The table below lists the formation energy, density and volume per atom of 11 crystals that contain lithium, as calculated with PET-OMat-S in UPET 0.3.1. The column of mean atomic mass is given for reference and follows from the formula alone.

| crystal | mean atomic mass (u) | formation energy (eV/atom) | density (g/cm³) | volume per atom (Å³) |
|---|---|---|---|---|
| SrLi (CsCl type) | 47.3 | 0.027 | 2.1 | 38.1 |
| LiCu2Sb2 (I4/mmm) | 75.5 | −0.052 | 5.9 | 21.2 |
| LiAl3 (P6_3/mmc) | 22.0 | −0.074 | 2.2 | 16.3 |
| Li3Al2 (R-3m) | 15.0 | −0.187 | 1.5 | 16.1 |
| Li3In2 (R-3m) | 50.1 | −0.321 | 4.4 | 19.0 |
| Li4InAuSn2 (R-3m) | 72.1 | −0.388 | 6.5 | 18.4 |
| Li5MoAsPN (Pmmm) | 27.8 | −0.518 | 3.6 | 13.0 |
| LiAlTe2 (R3m) | 72.3 | −0.629 | 3.9 | 30.6 |
| LiLaSnP2 (Pmmm) | 65.3 | −0.756 | 5.1 | 21.3 |
| Ba2SrCaLi4Bi4 (C2/m) | 105.5 | −0.809 | 5.7 | 30.8 |
| Li2TiCu2S4 (I-42m) | 35.2 | −0.920 | 3.2 | 18.2 |

The volumes per atom range from 13.0 Å³ for Li5MoAsPN to 38.1 Å³ for SrLi. When the crystals are compared in pairs, the one with the higher mean atomic mass usually also has the larger volume per atom.

Compare LiCu2Sb2 and SrLi: the mean atomic mass is higher for LiCu2Sb2 (75.5 u against 47.3 u), whereas the volume per atom of LiCu2Sb2 is smaller (21.2 Å³ against 38.1 Å³). This does not follow the tendency. Li4InAuSn2 and LiAlTe2 have nearly the same mean atomic mass (72.1 u and 72.3 u) but clearly different volumes per atom (18.4 Å³ and 30.6 Å³).